This table collects PET-OMAD-S results for the volume per atom and density of 9 crystals of the Cu3Au type. I performed the calculations with UPET. The column of mean atomic masses reflects only the composition given by each formula, not the calculations.

```
crystal  volume per atom (Å³)  density (g/cm³)  mean atomic mass (u)
NiW3                   14.415             17.6                 152.6
Zn3Au                  14.521             11.2                  98.3
CdAg3                  17.309             10.5                 109.0
HfTi3                  17.864              7.5                  80.5
In3Rh                  19.268              9.6                 111.8
Mg3Sb                  22.421              3.6                  48.7
LuMg3                  23.816              4.3                  62.0
LaY3                   31.912              5.3                 101.4
BaPb3                  31.986              9.8                 189.7
```

A higher density mostly goes along with a smaller volume per atom in this set. An exception is found for BaPb3 and Mg3Sb: the density of BaPb3 is higher (9.8 g/cm³ against 3.6 g/cm³), yet its volume per atom is larger (31.986 Å³ against 22.421 Å³).

Although BaPb3 has the larger volume per atom, it is the denser of the two, because its atoms are heavier on average: 189.7 u against 48.7 u for Mg3Sb. Since density is the mean atomic mass divided by the volume per atom, this mass difference fully accounts for the result. The volume per atom ranges from 14.415 Å³ for NiW3 to 31.986 Å³ for BaPb3.